# Maximum atomic spin moment, defect formation energy, outward shift of the neighbours and maximum shift of a host atom in point defects in crystals that contain sodium

This entry collects maximum atomic spin moment, defect formation energy, outward shift of the neighbours and maximum shift of a host atom for 10 point defects in crystals that contain sodium. None of the values is measured: I calculated all of them in VASP with PBE.

```
crystal    crystal structure                                               defect  max. spin moment of an atom (μB)  defect formation energy (eV)  mean outward shift of neighbours (Å)  max. shift of a host atom (Å)
NaSrIn3P4              P-43m                         In vacancy, cell of 35 atoms                              0.19                          3.11                                  0.69                          0.831
NaGdO2              I4_1/amd                         Gd vacancy, cell of 31 atoms                              6.75                         11.19                                  0.24                          0.362
KNaSb2O6                  R3           Sb vacancy (site 1 of 2), cell of 29 atoms                              0.73                         12.21                                  0.23                          0.674
NaTiO2                  R-3m                  Na-on-Ti antisite, cell of 28 atoms                              0.33                          0.65                                  0.17                          0.189
Na3BN2                P2_1/c           Na vacancy (4-fold site), cell of 23 atoms                              0.13                          2.28                                  0.15                          0.408
NaTiSi2O6               C2/c                         Ti vacancy, cell of 39 atoms                              0.00                          3.04                                  0.15                          0.652
Na5ReO6                 C2/m           Na vacancy (site 3 of 3), cell of 35 atoms                              0.16                          3.59                                  0.09                          0.108
NaSbO3                 Fd-3m                         Na vacancy, cell of 39 atoms                              0.07                          3.98                                  0.07                          0.132
Na6BrCl5                Cmmm           Na vacancy (site 4 of 4), cell of 23 atoms                              0.18                          4.61                                  0.04                          0.149
KNaCl2                P4/mmm  Cl vacancy (next to 4 K and 2 Na), cell of 31 atoms                              0.01                          4.30                                  0.01                          0.160
```

Of the crystals listed, the In vacancy in NaSrIn3P4 has the largest outward shift of the neighbours, 0.69 Å, and the Cl vacancy in KNaCl2 the smallest, 0.01 Å. A larger outward shift of the neighbours mostly goes with a larger maximum shift of a host atom in this table. The Na vacancy in Na5ReO6 has a larger outward shift of the neighbours than the Cl vacancy in KNaCl2 (0.09 Å against 0.01 Å), yet its maximum shift of a host atom is smaller: 0.108 Å against 0.160 Å. Another case that does not fit is the Gd vacancy in NaGdO2 compared with the Ti vacancy in NaTiSi2O6. With 0.24 Å against 0.15 Å, the Gd vacancy in NaGdO2 has the larger outward shift of the neighbours, and still its maximum shift of a host atom of 0.362 Å is smaller than the 0.652 Å I obtain for the Ti vacancy in NaTiSi2O6.